Calculated mean nearest-neighbour distance and estimated Vickers hardness for crystals that contain germanium

For 18 crystals that contain germanium, the table gives the mean nearest-neighbour distance and estimated Vickers hardness as calculated with SevenNet-l3i5 in SevenNet.

```json
[
  {"crystal": "Si4GeSnN8", "structure": "P1", "mean nearest-neighbour distance (Å)": 1.772, "estimated Vickers hardness (GPa)": 15.6},
  {"crystal": "Si4Ge3C", "structure": "P-43m", "mean nearest-neighbour distance (Å)": 2.127, "estimated Vickers hardness (GPa)": 5.6},
  {"crystal": "SiGeSnN4", "structure": "P2_1/m", "mean nearest-neighbour distance (Å)": 1.823, "estimated Vickers hardness (GPa)": 8.4},
  {"crystal": "Si3Ge", "structure": "P-4m2", "mean nearest-neighbour distance (Å)": 2.385, "estimated Vickers hardness (GPa)": 6.7},
  {"crystal": "Si2Ge3Sn", "structure": "Pmn2_1", "mean nearest-neighbour distance (Å)": 2.446, "estimated Vickers hardness (GPa)": 4.4},
  {"crystal": "Si4Ge5Sn", "structure": "Cm", "mean nearest-neighbour distance (Å)": 2.443, "estimated Vickers hardness (GPa)": 4.9},
  {"crystal": "Si5Ge6Sn", "structure": "Cm", "mean nearest-neighbour distance (Å)": 2.439, "estimated Vickers hardness (GPa)": 5.0},
  {"crystal": "Si3Ge7", "structure": "Imm2", "mean nearest-neighbour distance (Å)": 2.418, "estimated Vickers hardness (GPa)": 5.3},
  {"crystal": "Si16Ge3C", "structure": "P1", "mean nearest-neighbour distance (Å)": 2.264, "estimated Vickers hardness (GPa)": 6.6},
  {"crystal": "SiGe", "structure": "Pmm2", "mean nearest-neighbour distance (Å)": 2.402, "estimated Vickers hardness (GPa)": 5.9},
  {"crystal": "SiGe", "structure": "P3m1", "mean nearest-neighbour distance (Å)": 2.416, "estimated Vickers hardness (GPa)": 5.8},
  {"crystal": "SiGe", "structure": "zinc blende", "mean nearest-neighbour distance (Å)": 2.422, "estimated Vickers hardness (GPa)": 6.0},
  {"crystal": "SiGe2", "structure": "Pmn2_1", "mean nearest-neighbour distance (Å)": 2.429, "estimated Vickers hardness (GPa)": 5.3},
  {"crystal": "Si2Ge3Sn", "structure": "P3m1", "mean nearest-neighbour distance (Å)": 2.465, "estimated Vickers hardness (GPa)": 4.3},
  {"crystal": "Si2Ge11Sn3", "structure": "Pm", "mean nearest-neighbour distance (Å)": 2.498, "estimated Vickers hardness (GPa)": 3.5},
  {"crystal": "SiGeSn2", "structure": "P-4m2", "mean nearest-neighbour distance (Å)": 2.619, "estimated Vickers hardness (GPa)": 3.5},
  {"crystal": "SiGe", "structure": "Imm2", "mean nearest-neighbour distance (Å)": 2.409, "estimated Vickers hardness (GPa)": 5.8},
  {"crystal": "Si6Ge5Sn", "structure": "P31m", "mean nearest-neighbour distance (Å)": 2.438, "estimated Vickers hardness (GPa)": 5.0}
]
```

Crystals with a higher estimated Vickers hardness mostly have a smaller mean nearest-neighbour distance. SiGe (zinc blende) and Si4Ge3C break the tendency. The estimated Vickers hardness is higher for SiGe (zinc blende) (6.0 GPa, against 5.6 GPa), while the mean nearest-neighbour distance is larger for SiGe (zinc blende) (2.422 Å, against 2.127 Å).